**The outward shift of the neighbours, defect formation energy and maximum shift of a host atom of point defects in crystals that contain titanium**

We calculated the outward shift of the neighbours, defect formation energy and maximum shift of a host atom of 11 point defects in crystals that contain titanium with PET-OMAD-S, using UPET, and collect the results here.

| crystal | crystal structure | defect | mean outward shift of neighbours (Å) | defect formation energy (eV) | max. shift of a host atom (Å) |
|---|---|---|---|---|---|
| Ti3NbC2 | Imm2 | Nb vacancy, cell of 23 atoms | 0.056 | 4.43 | 0.088 |
| TiWPC | P-6m2 | P vacancy (next to 6 Ti), cell of 31 atoms | 0.023 | 2.67 | 0.023 |
| Ti4Al2CN | P-3m1 | Al vacancy, cell of 31 atoms | −0.004 | 2.66 | 0.042 |
| Ti2SiC | Pmm2 | Ti vacancy (12-fold site), +0.8% biaxial strain in the (001) plane, cell of 31 atoms | 0.324 | 2.27 | 0.410 |
| TiCoNiSi6 | P3m1 | Si vacancy (next to 3 Co, 1 Ni and 6 Si), cell of 35 atoms | −0.015 | 2.24 | 0.073 |
| TiWBSe | P-6m2 | W vacancy, cell of 31 atoms | −0.080 | 1.41 | 0.141 |
| Ti5V3Si8 | Cmmm | Ti vacancy (site 1 of 3), cell of 31 atoms | −0.049 | 1.36 | 0.205 |
| Ti3Al3Si2C4 | P3m1 | Si vacancy (site 2 of 2), cell of 47 atoms | 0.016 | 1.16 | 0.230 |
| TiAs | P6_3/mmc | Ti vacancy, cell of 31 atoms | −0.088 | 0.49 | 0.136 |
| ZrTi2N3 | I4/mmm | Ti-on-Zr antisite, cell of 30 atoms | −0.059 | −0.15 | 0.061 |
| Ti3NbCN3 | R3m | Ti-on-Nb antisite, cell of 32 atoms | −0.037 | −1.11 | 0.041 |

The outward shift of the neighbours spans from −0.088 Å for the Ti vacancy in TiAs to 0.324 Å for the Ti vacancy in Ti2SiC. There is a tendency for the defect formation energy and the outward shift of the neighbours to rise together, so a higher defect formation energy usually comes with a larger outward shift of the neighbours. Compare the W vacancy in TiWBSe and the Ti-on-Nb antisite in Ti3NbCN3. The defect formation energy is higher for the W vacancy in TiWBSe (1.41 eV against −1.11 eV), but the outward shift of the neighbours of the W vacancy in TiWBSe is smaller (−0.080 Å against −0.037 Å), contrary to the trend. Defects are taken as neutral, and atoms removed or added are exchanged with the pure elements.